# C-axis phonon-limited resistivity at 300 K, basal-plane product of resistivity and mean free path, basal-plane Drude plasma energy and density of crystals that contain silicon

We worked through 8 crystals that contain silicon in the unnamed code, computing the c-axis phonon-limited resistivity at 300 K, basal-plane product of resistivity and mean free path, basal-plane Drude plasma energy and density of each with r2SCAN, and the results went into the table below.

```
crystal	structure	c-axis phonon-limited resistivity at 300 K (μΩ cm)	basal-plane product of resistivity and mean free path (×10⁻¹⁶ Ω m²)	basal-plane Drude plasma energy (eV)	density (g/cm³)
CaSi2	CdI2 type	33	33.656	3.199	2.5
NiRuSi2	P4mm	39	22.763	2.916	7.3
TaSiC2	P3m1	78	14.297	3.805	7.9
HfCu2Si2	I4/mmm	33	23.248	3.414	8.6
WSi	WC type	10	21.118	3.556	11.9
Ta2Si	CdI2 type	28	16.061	4.449	12.3
W2SiGe	P-6m2	9	24.919	3.202	12.7
Pt2SiGe	P4mm	10	22.921	4.705	13.3
```

When we lined up c-axis phonon-limited resistivity at 300 K against density, the crystals with a higher c-axis phonon-limited resistivity at 300 K mostly had a lower density, though not in every case. Take TaSiC2 and CaSi2. TaSiC2 had a higher c-axis phonon-limited resistivity at 300 K (78 μΩ cm vs. 33 μΩ cm) but a higher density (7.9 g/cm³ vs. 2.5 g/cm³), which went against the trend. TaSiC2 stood out with the highest c-axis phonon-limited resistivity at 300 K of the set, 78 μΩ cm, and W2SiGe with the lowest c-axis phonon-limited resistivity at 300 K, 9 μΩ cm.